**Table of degree of spin polarisation near the Fermi level, maximum atomic spin moment and density of states near the Fermi level for crystals of three elements**

GPAW was used with PBEsol to calculate degree of spin polarisation near the Fermi level, maximum atomic spin moment and density of states near the Fermi level. The calculations cover 9 crystals of three elements. The table below gives the results. The crystal structures were relaxed beforehand with PBE. The mean atomic mass is fixed by the composition. The calculations play no part in it.

| crystal | structure | mean atomic mass (u) | degree of spin polarisation (%) | max. spin moment of an atom (μB) | DOS within 0.2 eV of the Fermi level (states/eV per atom) |
|---|---|---|---|---|---|
| MnSnSe3 | R3 | 82.11 | 10.4 | 3.9 | 0.41 |
| Li3Mn2Zn3 | P4mm | 40.85 | 44.0 | 3.6 | 0.65 |
| FeWSn2 | P2_1 | 119.28 | 49.1 | 2.1 | 0.79 |
| Fe2Ni5Pt | Pmmm | 75.03 | 56.7 | 2.9 | 0.79 |
| Co3PtSi4 | P4mm | 60.53 | 47.8 | 0.6 | 0.82 |
| Co4AgRh | P-6 | 74.42 | 67.7 | 1.8 | 0.84 |
| Co6WMo | P-6m2 | 79.17 | 1.0 | 0.1 | 1.03 |
| Co7SiGe | P3m1 | 57.03 | 61.5 | 1.6 | 1.21 |
| Fe5Pt2Ru | Cmmm | 96.31 | 1.2 | 2.7 | 1.39 |

In this table, a larger maximum atomic spin moment tends to go with a lower density of states near the Fermi level. The tendency has exceptions. Fe5Pt2Ru and Co3PtSi4 are an example of an exception. Although the maximum atomic spin moment of Fe5Pt2Ru is larger, at 2.7 μB against 0.6 μB, its density of states near the Fermi level is higher, at 1.39 states/eV per atom against 0.82 states/eV per atom. The maximum atomic spin moment ranges from 0.1 μB for Co6WMo to 3.9 μB for MnSnSe3.